Each of the 9 films with (110) faces below appears with its minimum direct gap and electron affinity, computed with HSEsol in VASP 6.6.1. All calculations use structures relaxed beforehand with LDA.

```
crystal         crystal structure                    film  minimum direct gap (eV)  electron affinity (eV)
LuScAl2N4(110)                  –  8 Å, Lu at the surface                      1.6                     1.5
RbKCl2(110)                P4/mmm                  12.5 Å                      6.1                     0.9
ScAlN2(110)                     –  8 Å, Sc at the surface                      2.5                     1.7
SiO2(110)                  C222_1                  12.9 Å                      4.0                     4.0
InSb(110)             zinc blende                  18.2 Å                      1.1                     3.8
ScAl2GaN4(110)                  –  8 Å, Ga at the surface                      2.5                     3.2
ZnSnSb2(110)                I-42d                   4.4 Å                      1.4                     4.2
YScAl2N4(110)                   –   8 Å, Y at the surface                      0.9                     1.5
SnS2(110)                   I-42d                   9.5 Å                      2.3                     4.6
```

No clear connection between electron affinity and minimum direct gap appears in these data. The electron affinity ranges from 0.9 eV for RbKCl2(110) to 4.6 eV for SnS2(110). The 4 crystals that contain scandium have a mean electron affinity of 2.0 eV, while the others average 3.5 eV.